For 15 crystals of space group C2, the maximum zone-centre phonon frequency without LO shift and density were computed with PBE using the unnamed code, and the results are given in the table.

```
crystal,"max. phonon at Γ, no LO shift (cm⁻¹)",density (g/cm³)
LaYTa2O8,785.20,7.5
Au4N3Cl3,576.48,7.9
ScAlSi2O7,1062.75,3.4
Ga2AsP,344.41,4.6
ScInN2,564.33,6.3
Ga3In2Sb5,199.34,5.4
ScB3O6,1482.46,2.4
B3BiO6,1440.02,4.5
LuScSi2O7,1060.60,4.8
LaB3O6,1412.12,3.7
YSc4GaN6,622.90,4.9
Au4Br3N3,561.34,8.3
CdHg2Te3,172.53,7.3
ZnHg2S3,347.94,6.1
TiSi2O6,1085.92,2.4
```

Across the table, the maximum zone-centre phonon frequency without LO shift is usually lower where the density is higher. The tendency does not hold for LaYTa2O8 and Ga2AsP: LaYTa2O8 has the higher density of the two, 7.5 g/cm³ against 4.6 g/cm³, but its maximum zone-centre phonon frequency without LO shift, 785.20 cm⁻¹, is higher than that of Ga2AsP, 344.41 cm⁻¹. A further exception is Au4N3Cl3, whose density of 7.9 g/cm³ is higher than the 5.4 g/cm³ of Ga3In2Sb5, yet whose maximum zone-centre phonon frequency without LO shift of 576.48 cm⁻¹ is higher than that of Ga3In2Sb5 (199.34 cm⁻¹). A mean maximum zone-centre phonon frequency without LO shift of 1444.87 cm⁻¹ is found for the 3 crystals that contain boron, against 615.31 cm⁻¹ for all others in the table. Values of the maximum zone-centre phonon frequency without LO shift extend from 1482.46 cm⁻¹ in the case of ScB3O6 to 172.53 cm⁻¹ in the case of CdHg2Te3.